Calculated minimum direct gap and electron affinity of films with (11-20) faces that contain nitrogen

For 7 films with (11-20) faces that contain nitrogen, the minimum direct gap and electron affinity listed here come from calculations with PBEsol, carried out in Quantum ESPRESSO.

| crystal | crystal structure | film | minimum direct gap (eV) | electron affinity (eV) |
|---|---|---|---|---|
| Al3InN4(11-20) | P3m1 | 6.4 Å | 1.50 | 4.0 |
| Ga2In2AsPN2(11-20) | – | 7 Å, P at the surface | 0.46 | 4.5 |
| ScAlN2(11-20) | P3m1 | 8.3 Å | 2.24 | 2.2 |
| InAlN2(11-20) | – | 7 Å, Al at the surface | 1.15 | 4.4 |
| B4PN3(11-20) | P3m1 | 4.0 Å | 0.20 | 4.9 |
| YScAl2N4(11-20) | R-3m | 7.8 Å | 0.99 | 2.7 |
| Al2GaInN4(11-20) | P3m1 | 8.1 Å | 1.30 | 4.2 |

Of all the crystals listed, ScAlN2(11-20) has the largest minimum direct gap, namely 2.24 eV, and B4PN3(11-20) the smallest, namely 0.20 eV. In most cases, the crystals with the larger minimum direct gap turn out to be the ones with the smaller electron affinity. Al2GaInN4(11-20) and YScAl2N4(11-20) go against the tendency: Al2GaInN4(11-20) has the larger minimum direct gap of the two (1.30 eV against 0.99 eV), while its electron affinity is larger (4.2 eV against 2.7 eV).